Using PBEsol in Quantum ESPRESSO 7.5, we calculated the distance to the site's neighbours and substitution energy of 14 boron-doped crystals that contain nitrogen, and the results are collected in the table below.

```
crystal    crystal structure                                                            defect  mean distance to neighbours (Å)  substitution energy (eV)
Zr4HfC2N3                R3m                                         B-doped, cell of 30 atoms                           2.3393                       1.1
Hf4C3N                  Cmmm                                         B-doped, cell of 32 atoms                           2.3287                       3.3
Zr2HfCN2               P-3m1                                         B-doped, cell of 24 atoms                           2.3112                       1.0
ZrN                rock salt                                         B-doped, cell of 54 atoms                           2.2959                       2.8
Hf4CN3                  R-3m                                         B-doped, cell of 32 atoms                           2.2878                       2.6
TaNbCN                  P3m1                                         B-doped, cell of 36 atoms                           2.2502                       0.7
Hf2Mo2CN                Cmmm                                         B-doped, cell of 24 atoms                           2.2211                       2.6
W2MoN3                 P-6m2                                         B-doped, cell of 24 atoms                           2.1910                      −1.0
Ti2AlN              P6_3/mmc                                         B-doped, cell of 32 atoms                           2.1163                       3.2
TiN                   I4/mmm  B-doped, −1% biaxial strain in the (001) plane, cell of 32 atoms                           2.1062                       2.9
Si2SnN4               P2_1/m                                         B-doped, cell of 28 atoms                           1.6224                       3.0
Si2GeN4                   Pm                                         B-doped, cell of 28 atoms                           1.6100                       2.8
SiGe5N8                   Pm                                         B-doped, cell of 28 atoms                           1.6046                       0.3
ZnSiN2                   R3m                                         B-doped, cell of 28 atoms                           1.4310                       1.4
```

B-doped Zr4HfC2N3 has the largest distance to the site's neighbours in the table, 2.3393 Å, and B-doped ZnSiN2 the smallest distance to the site's neighbours, 1.4310 Å. Knowing the substitution energy of a crystal in this table tells one little about its distance to the site's neighbours. If the table is split in two, the 4 crystals that contain silicon average 1.5670 Å in distance to the site's neighbours, while the remaining ones average 2.2448 Å.

These energies are for neutral defects, with atoms exchanged against the pure elements.